The 13 crystals that contain platinum in the table come with their transverse speed of sound, mean nearest-neighbour distance, elastic constant C11 and Poisson's ratio. These are MACE-MPA-0 results from MACE 0.3.16.

```
crystal               transverse speed of sound (km/s)  mean nearest-neighbour distance (Å)  C11 (GPa)  Poisson's ratio
Ti2Co3Pt3 (R-3m)                                   3.1                                2.674      433.9           0.2800
MnFeNi3Pt3 (P-4m2)                                 2.6                                2.612      287.6           0.3103
Fe3Pd4Pt (P4/mmm)                                  2.6                                2.719      297.4           0.3196
Pt3Re (I4/mmm)                                     2.5                                2.773      461.3           0.3203
Ni2PdPt (P4/mmm)                                   2.5                                2.630      305.2           0.3225
BaSrPt10 (P6/mmm)                                  2.0                                2.788      216.7           0.3302
Al4CoPtRh2 (P4/mmm)                                2.9                                2.563      297.0           0.3363
Mg2Pt (antifluorite)                               1.9                                2.709      104.9           0.3404
Zr4NiPt3Ge4 (R3m)                                  2.5                                2.614      245.1           0.3432
Rb2PtH6 (Fm-3m)                                    1.3                                1.963       32.4           0.3635
PtSn2 (fluorite)                                   1.5                                2.840      132.1           0.3707
PtIrW6 (P4/mmm)                                    1.8                                2.796      349.6           0.3908
YZnPt (I4mm)                                       1.4                                2.871      118.6           0.4039
```

The Poisson's ratio ranges from 0.2800 for Ti2Co3Pt3 to 0.4039 for YZnPt. A higher Poisson's ratio mostly goes with a lower transverse speed of sound here. The tendency does not hold for Al4CoPtRh2 compared with Pt3Re. Al4CoPtRh2 has the higher Poisson's ratio, 0.3363 against 0.3203. Its transverse speed of sound of 2.9 km/s is still higher than the 2.5 km/s of Pt3Re. Al4CoPtRh2 and Mg2Pt have nearly the same Poisson's ratio, 0.3363 and 0.3404. Their transverse speed of sound differs clearly: 2.9 km/s against 1.9 km/s.